This table holds 18 crystals of space group I-4m2. Its columns give the band gap, density and formation energy. All values came from WC calculations in SIESTA 5.4.2.

| crystal | band gap (eV) | density (g/cm³) | formation energy (eV/atom) |
|---|---|---|---|
| GeBiSbSe4 | 0.0 | 6.4 | -0.21 |
| In3SbP2 | 0.0 | 5.1 | -0.11 |
| GeSb2Te2Se2 | 0.0 | 5.9 | -0.05 |
| GeSb2Se4 | 0.0 | 5.8 | -0.17 |
| PdPtSi | 0.0 | 11.8 | -0.67 |
| BaGaCuP2 | 0.0 | 5.5 | -0.65 |
| Ge3SnPb2 | 0.0 | 6.6 | 0.20 |
| ZrHf2TaN4 | 0.0 | 12.6 | -1.96 |
| GeSb2S4 | 0.0 | 4.6 | -0.30 |
| Cd5Se4S | 0.7 | 5.4 | -0.58 |
| MgCd2SeS2 | 1.4 | 4.3 | -0.89 |
| MgZn2O3 | 1.5 | 4.7 | -1.93 |
| MgZn2Se3 | 1.7 | 4.5 | -0.82 |
| MgZn2S3 | 2.5 | 3.4 | -1.03 |
| Mg5Se4S | 2.6 | 3.0 | -1.31 |
| ZrHfO4 | 3.9 | 6.6 | -3.60 |
| HfSiO4 | 4.0 | 6.6 | -3.03 |
| ZrHfSi2O8 | 4.6 | 5.8 | -3.33 |

A larger band gap generally went with a lower formation energy. This was a tendency, not a strict rule. An exception appeared with Cd5Se4S. Its band gap of 0.7 eV exceeded the 0.0 eV of ZrHf2TaN4. Its formation energy of -0.58 eV/atom was nonetheless higher than that of ZrHf2TaN4, which was -1.96 eV/atom. The highest formation energy belonged to Ge3SnPb2. It came to 0.20 eV/atom. The lowest belonged to ZrHfO4, at -3.60 eV/atom. The 4 crystals that contain hafnium had a mean formation energy of -2.98 eV/atom. The others averaged -0.61 eV/atom.

WC tends to give band gaps that are smaller than measured.